**Results for films that contain aluminium: ionisation energy and mean nearest-neighbour distance**

The following table gives the ionisation energy and mean nearest-neighbour distance of 8 films that contain aluminium. Every value in it was calculated with r2SCAN+D3(BJ) in the unnamed code.

| crystal | crystal structure | film | ionisation energy (eV) | mean nearest-neighbour distance (Å) |
|---|---|---|---|---|
| Al2O3(10-11) | R-3c | 9.9 Å | 7.388 | 1.7882 |
| ScAlO3(11-20) | R3c | 5.1 Å | 6.715 | 1.8796 |
| ZnAlInO4(11-20) | R3m | 4.9 Å | 5.849 | 1.8841 |
| Al2GaAsP2(010) | Imm2 | 3.9 Å | 5.846 | 2.3035 |
| GaAlN2(100) | P-4m2 | 11.0 Å | 5.800 | 1.8730 |
| AlGa2P3(010) | Imm2 | 11.7 Å | 5.739 | 2.3302 |
| AlGaInAs3(010) | Imm2 | 8.3 Å | 5.238 | 2.4668 |
| ScAl2InN4(11-20) | P3m1 | 6.6 Å | 4.952 | 1.9118 |

At one end of the range in mean nearest-neighbour distance stands AlGaInAs3(010) with 2.4668 Å, at the other Al2O3(10-11) with 1.7882 Å. Where the ionisation energy is higher, the mean nearest-neighbour distance is mostly smaller. Compare ZnAlInO4(11-20) and GaAlN2(100). The ionisation energy is 5.849 eV for ZnAlInO4(11-20) and 5.800 eV for GaAlN2(100), the mean nearest-neighbour distance 1.8841 Å and 1.8730 Å. Here the crystal with the higher ionisation energy has the larger mean nearest-neighbour distance, contrary to the trend. Another exception I want to point out is AlGa2P3(010) against ScAl2InN4(11-20): AlGa2P3(010) has the higher ionisation energy (5.739 eV versus 4.952 eV), but its mean nearest-neighbour distance of 2.3302 Å is larger than the 1.9118 Å of ScAl2InN4(11-20). GaAlN2(100) and AlGa2P3(010) have nearly the same ionisation energy (5.800 eV and 5.739 eV), but their mean nearest-neighbour distance differs clearly: 1.8730 Å against 2.3302 Å.